I ran PW91 calculations in SIESTA for 10 crystals of space group I4_1/a. The table gives their band gap, formation energy and lattice parameter a. Mean atomic mass needs no calculation here. The formula alone gives it.

| crystal | band gap (eV) | formation energy (eV/atom) | mean atomic mass (u) | a (Å) |
|---|---|---|---|---|
| ZrTiO4 | 3.097 | -3.447 | 33.8 | 5.00 |
| YVO4 | 2.681 | -3.118 | 34.0 | 5.06 |
| HfSnO4 | 2.604 | -2.493 | 60.2 | 5.14 |
| LuVO4 | 2.469 | -3.051 | 48.3 | 5.01 |
| VInO4 | 1.528 | -2.034 | 38.3 | 4.96 |
| CaAu2O4 | 1.465 | -1.186 | 71.1 | 6.06 |
| AgTcO4 | 1.430 | -1.272 | 44.8 | 5.32 |
| SrAu2O4 | 1.400 | -1.201 | 77.9 | 6.26 |
| BaAu2O4 | 1.303 | -1.170 | 85.0 | 6.50 |
| Au2PbO4 | 0.220 | -0.548 | 95.0 | 6.31 |

Crystals with a larger lattice parameter a mostly have a higher mean atomic mass as well. It is a tendency, not a strict rule. Against this, ZrTiO4 has a larger lattice parameter a than VInO4 (5.00 Å against 4.96 Å). Its mean atomic mass, 33.8 u, is lower than that of VInO4, 38.3 u. The mean lattice parameter a is 6.28 Å for the 4 crystals that contain gold. It is 5.08 Å for all others. For lattice parameter a, BaAu2O4 is at the top with 6.50 Å. VInO4 is at the bottom with 4.96 Å.